# Maximum shift of a host atom and outward shift of the neighbours for a set of point defects in crystals that contain carbon

The table lists the maximum shift of a host atom and outward shift of the neighbours of 11 point defects in crystals that contain carbon, calculated with GFN1-xTB in tblite 0.8.0.

```json
[
  {"crystal": "Ge3C", "crystal structure": "P3m1", "defect": "C-on-Ge antisite (next to 3 C), cell of 36 atoms", "max. shift of a host atom (Å)": 0.763, "mean outward shift of neighbours (Å)": -0.66},
  {"crystal": "Ge4SnC3", "crystal structure": "P3m1", "defect": "C vacancy (site 3 of 3), cell of 31 atoms", "max. shift of a host atom (Å)": 0.381, "mean outward shift of neighbours (Å)": 0.38},
  {"crystal": "Si4SnC5", "crystal structure": "R3m", "defect": "C vacancy (site 2 of 5), cell of 29 atoms", "max. shift of a host atom (Å)": 0.306, "mean outward shift of neighbours (Å)": -0.16},
  {"crystal": "Si5SnC6", "crystal structure": "P3m1", "defect": "C-on-Si antisite (site 4 of 5), cell of 48 atoms", "max. shift of a host atom (Å)": 0.304, "mean outward shift of neighbours (Å)": -0.24},
  {"crystal": "Si2Ge3C3", "crystal structure": "P3m1", "defect": "C vacancy (site 1 of 3), cell of 31 atoms", "max. shift of a host atom (Å)": 0.248, "mean outward shift of neighbours (Å)": 0.25},
  {"crystal": "HfTi3CN3", "crystal structure": "R3m", "defect": "Hf vacancy, +4.5% biaxial strain in the (0001) plane, cell of 31 atoms", "max. shift of a host atom (Å)": 0.156, "mean outward shift of neighbours (Å)": 0.15},
  {"crystal": "GeSiC2", "crystal structure": "P-4m2", "defect": "Ge-on-Si antisite, cell of 32 atoms", "max. shift of a host atom (Å)": 0.073, "mean outward shift of neighbours (Å)": 0.07},
  {"crystal": "Ti3CN2", "crystal structure": "P2_1/m", "defect": "C vacancy, cell of 23 atoms", "max. shift of a host atom (Å)": 0.045, "mean outward shift of neighbours (Å)": -0.03},
  {"crystal": "Ti4C3N", "crystal structure": "R-3m", "defect": "N-on-C antisite (site 1 of 2), cell of 32 atoms", "max. shift of a host atom (Å)": 0.028, "mean outward shift of neighbours (Å)": 0.00},
  {"crystal": "Ti2CN", "crystal structure": "R-3m", "defect": "N-on-C antisite, cell of 32 atoms", "max. shift of a host atom (Å)": 0.025, "mean outward shift of neighbours (Å)": 0.00},
  {"crystal": "LiC6", "crystal structure": "P6/mmm", "defect": "Li vacancy, cell of 41 atoms", "max. shift of a host atom (Å)": 0.020, "mean outward shift of neighbours (Å)": 0.00}
]
```

In this table, maximum shift of a host atom and outward shift of the neighbours show no clear relation. The C vacancy in Ge4SnC3 has the largest outward shift of the neighbours in the table, 0.38 Å, and the C-on-Ge antisite in Ge3C the smallest, -0.66 Å.